This table brings together 13 crystals of space group Im-3m and reports their volume per atom and density, which we compute with PBE in VASP. The mean atomic mass in the table follows from the formula and not from the calculations.

```
crystal  volume per atom (Å³)  density (g/cm³)  mean atomic mass (u)
Hf5C3                   14.52            13.27                 116.1
GaIr4                   17.40            16.01                 167.7
W3Si                    17.69            13.60                 144.9
AuPd3                   18.57            11.54                 129.1
Be4Sb3                  18.93             5.03                  57.3
Hf4Cl                   22.27            11.18                 149.9
RbSi6                   22.49             2.68                  36.3
ZnCl4                   23.21             2.96                  41.4
HfGe4                   23.37             6.67                  93.8
As4Te3                  25.43             6.37                  97.5
YAs4                    26.44             4.88                  77.7
GaSn4                   29.23             6.19                 108.9
Si3S2                   35.36             1.39                  29.7
```

Si3S2 has the largest volume per atom in the table, 35.36 Å³, and Hf5C3 the smallest, 14.52 Å³. On the whole, the density falls as the volume per atom rises: where the volume per atom is larger, the density is mostly lower. Compare GaSn4 with RbSi6: the volume per atom of GaSn4, 29.23 Å³, exceeds that of RbSi6, 22.49 Å³, yet the density of GaSn4, 6.19 g/cm³, is higher than the 2.68 g/cm³ of RbSi6. Although GaSn4 has the larger volume per atom, it is denser than RbSi6. The reason is the mean atomic mass, which is 108.9 u for GaSn4 and 36.3 u for RbSi6.

PBE usually gives volumes slightly larger than measured, and so densities slightly too low.